Calculated minimum optical phonon frequency and transverse speed of sound for crystals of three elements

What follows is a table of 16 crystals of three elements with their minimum optical phonon frequency and transverse speed of sound. None of the values is measured. All were calculated at the PET-OMat-S level using UPET.

```json
[
  {"crystal": "AlCuIr (half-Heusler)", "min. optical phonon at Γ (cm⁻¹)": 177.20, "transverse speed of sound (km/s)": 0.56},
  {"crystal": "La2CdCu (P4/mmm)", "min. optical phonon at Γ (cm⁻¹)": 64.84, "transverse speed of sound (km/s)": 1.65},
  {"crystal": "Zr2FeAu3 (R-3m)", "min. optical phonon at Γ (cm⁻¹)": -51.05, "transverse speed of sound (km/s)": 1.73},
  {"crystal": "CdSiAs2 (R3m)", "min. optical phonon at Γ (cm⁻¹)": 50.32, "transverse speed of sound (km/s)": 1.75},
  {"crystal": "TiMoSi (P3m1)", "min. optical phonon at Γ (cm⁻¹)": 155.07, "transverse speed of sound (km/s)": 2.22},
  {"crystal": "CoNiPt2 (I-4m2)", "min. optical phonon at Γ (cm⁻¹)": 128.42, "transverse speed of sound (km/s)": 2.23},
  {"crystal": "SrCa2As2 (P-3m1)", "min. optical phonon at Γ (cm⁻¹)": 91.62, "transverse speed of sound (km/s)": 2.46},
  {"crystal": "MgPbS2 (P4/mmm)", "min. optical phonon at Γ (cm⁻¹)": -93.29, "transverse speed of sound (km/s)": 2.55},
  {"crystal": "HfW5N6 (C2/m)", "min. optical phonon at Γ (cm⁻¹)": -263.21, "transverse speed of sound (km/s)": 2.79},
  {"crystal": "Co4Ni3W (P-4m2)", "min. optical phonon at Γ (cm⁻¹)": 132.50, "transverse speed of sound (km/s)": 3.04},
  {"crystal": "Ta5Nb5Ge6 (Cm)", "min. optical phonon at Γ (cm⁻¹)": 87.31, "transverse speed of sound (km/s)": 3.14},
  {"crystal": "Hf3Ti2N5 (Immm)", "min. optical phonon at Γ (cm⁻¹)": 107.93, "transverse speed of sound (km/s)": 3.66},
  {"crystal": "TaNbO4 (I4_1md)", "min. optical phonon at Γ (cm⁻¹)": 77.44, "transverse speed of sound (km/s)": 3.68},
  {"crystal": "Ta2NbAl9 (Fmmm)", "min. optical phonon at Γ (cm⁻¹)": 89.63, "transverse speed of sound (km/s)": 3.88},
  {"crystal": "ReMoO6 (P4mm)", "min. optical phonon at Γ (cm⁻¹)": 80.50, "transverse speed of sound (km/s)": 3.92},
  {"crystal": "MoTe2O9 (Cmmm)", "min. optical phonon at Γ (cm⁻¹)": -334.61, "transverse speed of sound (km/s)": 4.70}
]
```

We see no systematic link between the transverse speed of sound and the minimum optical phonon frequency among these crystals. The highest minimum optical phonon frequency in the table belongs to AlCuIr, at 177.20 cm⁻¹, and the lowest to MoTe2O9, at −334.61 cm⁻¹.

In this table, a negative phonon frequency should be read as an imaginary frequency, and an imaginary frequency tells us that the structure is not stable in this form.